# Calculated distance to the site's neighbours, change in volume per atom and density of states near the Fermi level for point defects in crystals that contain silicon

This record gives calculated distance to the site's neighbours, change in volume per atom and density of states near the Fermi level for 11 point defects in crystals that contain silicon. The calculations were run in GPAW with PBEsol.

| crystal | crystal structure | defect | mean distance to neighbours (Å) | change in volume (%) | DOS within 0.4 eV of the Fermi level (states/eV per atom) |
|---|---|---|---|---|---|
| Ni3IrSi3Ge | Pm | 16.7% Sb | 2.62 | 4.6 | 0.3 |
| Si5Ge2C3 | Cm | 20% Ga | 2.03 | 1.1 | 0.1 |
| SiGe2Pb | Pmm2 | 25% P | 2.59 | 0.6 | 0.2 |
| Si7C | P-43m | Ge-doped, cell of 32 atoms | 2.12 | 0.5 | 0.1 |
| Ti4Si3Ge | Pmmm | 12.5% Nb | 2.79 | 0.9 | 0.6 |
| WSiGe | I4mm | Ni-doped, cell of 27 atoms | 2.63 | −0.2 | 0.3 |
| HfTiSi2 | P2_1/m | 25% Sc, −0.8% biaxial strain in the (001) plane | 2.69 | 0.5 | 0.4 |
| NiPdSiGe | Pmm2 | 25% Sn | 2.69 | 3.2 | 0.3 |
| HfTiSiGe | Pm | 12.5% As | 2.71 | 0.0 | 0.4 |
| YSi2 | P6/mmm | 6.25% Ge | 2.43 | 0.8 | 0.5 |
| TaSiAs | P4/nmm | Mn-doped, cell of 24 atoms | 2.63 | −1.2 | 0.3 |

Ni3IrSi3Ge with 16.7% Sb came out with the largest change in volume per atom, 4.6 %. At the other end, Mn-doped TaSiAs gave −1.2 %. The change in volume per atom and the distance to the site's neighbours appeared unrelated for this set.